Here 13 crystals of two elements are listed with density, volume per atom and formation energy. These values were calculated in MACE 0.3.16 with MACE-MPA-0.

<table>
<tr><th>crystal</th><th>structure</th><th>density (g/cm³)</th><th>volume per atom (Å³)</th><th>formation energy (eV/atom)</th></tr>
<tr><td>Co2Ir</td><td>C2/m</td><td>13.86</td><td>12.4</td><td>0.05</td></tr>
<tr><td>Ta3C2</td><td>R-3m</td><td>14.81</td><td>12.7</td><td>−0.68</td></tr>
<tr><td>Cu5Sn</td><td>R32</td><td>8.88</td><td>13.6</td><td>0.02</td></tr>
<tr><td>NiPt</td><td>WC type</td><td>15.47</td><td>13.6</td><td>−0.01</td></tr>
<tr><td>IrRu</td><td>R-3m</td><td>17.13</td><td>14.2</td><td>0.00</td></tr>
<tr><td>CoAg3</td><td>Cu3Au type</td><td>9.63</td><td>16.5</td><td>0.35</td></tr>
<tr><td>Nb3Ge</td><td>Pm-3n</td><td>8.54</td><td>17.1</td><td>−0.31</td></tr>
<tr><td>SiGe</td><td>P1</td><td>4.25</td><td>19.7</td><td>0.18</td></tr>
<tr><td>DyAl2</td><td>cubic Laves</td><td>5.88</td><td>20.4</td><td>−0.53</td></tr>
<tr><td>LaCu2</td><td>P6/mmm</td><td>6.98</td><td>21.1</td><td>−0.22</td></tr>
<tr><td>TiO2</td><td>P6_3/mmc</td><td>1.78</td><td>24.9</td><td>−3.16</td></tr>
<tr><td>Na2Hg</td><td>I4/mcm</td><td>4.44</td><td>30.8</td><td>−0.19</td></tr>
<tr><td>SiSe2</td><td>C2</td><td>3.21</td><td>32.1</td><td>−0.28</td></tr>
</table>

A higher density mostly goes with a smaller volume per atom. This is a tendency, not a strict rule. Compare IrRu with Co2Ir. The density of IrRu is higher: 17.13 g/cm³ against 13.86 g/cm³. The volume per atom of IrRu is larger: 14.2 Å³ against 12.4 Å³. Density is mean atomic mass over volume per atom. For IrRu the volume per atom is larger than for Co2Ir. Its mean atomic mass is also larger, 147 u against 103 u. The heavier atoms make IrRu the denser of the two. The volume per atom ranges from 12.4 Å³ for Co2Ir to 32.1 Å³ for SiSe2.